# Crystals with the rock-salt structure: density of states near the Fermi level and degree of spin polarisation near the Fermi level

For 7 crystals with the rock-salt structure, we calculated the density of states near the Fermi level and degree of spin polarisation near the Fermi level with PBE, using PySCF 2.15.1. The results are collected in the table below. All structures were first relaxed with PBEsol and then used as they were. The mean atomic mass is not a result of the calculations. It follows directly from the formula.

| crystal | mean atomic mass (u) | DOS within 0.2 eV of the Fermi level (states/eV per atom) | degree of spin polarisation (%) |
|---|---|---|---|
| CrN | 33 | 1.13 | 71 |
| PrN | 77 | 3.18 | 97 |
| GdC | 85 | 1.02 | 42 |
| GdN | 86 | 0.05 | 85 |
| GdS | 95 | 0.41 | 8 |
| DyAs | 119 | 3.13 | 95 |
| HoBi | 187 | 7.41 | 98 |

HoBi has the highest degree of spin polarisation near the Fermi level in the table, 98 %, and GdS the lowest, 8 %. In most cases, the crystal with the higher density of states near the Fermi level also has the higher degree of spin polarisation near the Fermi level. Against the tendency, the degree of spin polarisation near the Fermi level of GdC is lower than that of GdN (42 % against 85 %), even though GdC has the higher density of states near the Fermi level (1.02 states/eV per atom against 0.05 states/eV per atom).